## Calculated elastic constant C11, minimum optical phonon frequency and bulk modulus of crystals that contain indium

Calculations with MACE-MPA-0+D3(BJ) in MACE 0.3.16 gave the elastic constant C11, minimum optical phonon frequency and bulk modulus of the 9 crystals that contain indium shown below. The mean atomic mass follows directly from each formula and is not a calculated quantity.

| crystal | structure | C11 (GPa) | min. optical phonon at Γ (cm⁻¹) | mean atomic mass (u) | bulk modulus (GPa) |
|---|---|---|---|---|---|
| In8Se7S | P3m1 | 67.77 | 11.42 | 94.0 | 27.66 |
| GaIn3Se2S2 | P3m1 | 76.06 | 21.36 | 79.5 | 31.18 |
| Ga7InSe8 | P3m1 | 83.21 | 14.42 | 77.2 | 33.35 |
| InS | P6_3/mmc | 84.44 | 27.04 | 73.4 | 38.25 |
| In5SbAs4 | R3m | 84.47 | 24.92 | 99.6 | 53.21 |
| ScGaIn2As4 | P3m1 | 79.36 | 27.10 | 80.5 | 57.17 |
| YGaIn2O6 | R3 | 267.21 | 132.62 | 48.4 | 154.07 |
| YSc2In2N5 | R-3m | 361.88 | 74.61 | 47.8 | 176.08 |
| Y2Al2InN5 | R3m | 302.39 | 68.87 | 41.7 | 191.08 |

Where the minimum optical phonon frequency is higher, the bulk modulus is mostly higher too. An exception is YGaIn2O6. With a higher minimum optical phonon frequency than Y2Al2InN5 (132.62 cm⁻¹ and 68.87 cm⁻¹), it has the lower bulk modulus (154.07 GPa and 191.08 GPa).

Calculations of this kind do not show whether all of these crystals can be made. Some exist only on paper.